# Comparison of maximum zone-centre phonon frequency without LO shift, basal-plane Drude plasma energy and minimum optical phonon frequency across crystals that contain silver

For 13 crystals that contain silver, the maximum zone-centre phonon frequency without LO shift, basal-plane Drude plasma energy and minimum optical phonon frequency were calculated with PBE in VASP 6.6.1. The results follow.

| crystal | structure | max. phonon at Γ, no LO shift (cm⁻¹) | basal-plane Drude plasma energy (eV) | min. optical phonon at Γ (cm⁻¹) |
|---|---|---|---|---|
| Al3NiAg | P3m1 | 357.02 | 5.7 | 119.77 |
| AlCoAgPt | P4mm | 270.53 | 4.8 | 89.42 |
| TaCo2Ag | P4/mmm | 252.16 | 2.8 | 94.51 |
| Cu2AgSn | P-6m2 | 246.13 | 7.9 | 77.89 |
| AlAg | R-3m | 242.99 | 7.5 | 122.41 |
| Co2AgIr | P4/mmm | 227.88 | 6.0 | 95.07 |
| NiCu2Ag | P4/mmm | 226.64 | 5.6 | 117.78 |
| ZrAg | P4/nmm | 203.88 | 4.5 | 120.70 |
| NiAgSn2 | P-3m1 | 193.65 | 6.9 | 93.18 |
| CuAgSn2 | P-3m1 | 181.52 | 7.8 | 88.03 |
| AgAuSn2 | P-3m1 | 155.35 | 7.5 | 62.31 |
| Ag2AuSb | P3m1 | 147.84 | 8.3 | 18.12 |
| In3Ag | P4/mmm | 109.73 | 8.5 | 16.81 |

Crystals with a higher minimum optical phonon frequency tend to have a lower basal-plane Drude plasma energy. An exception is AlAg. With a higher minimum optical phonon frequency than AlCoAgPt (122.41 cm⁻¹ and 89.42 cm⁻¹), it has the higher basal-plane Drude plasma energy (7.5 eV and 4.8 eV).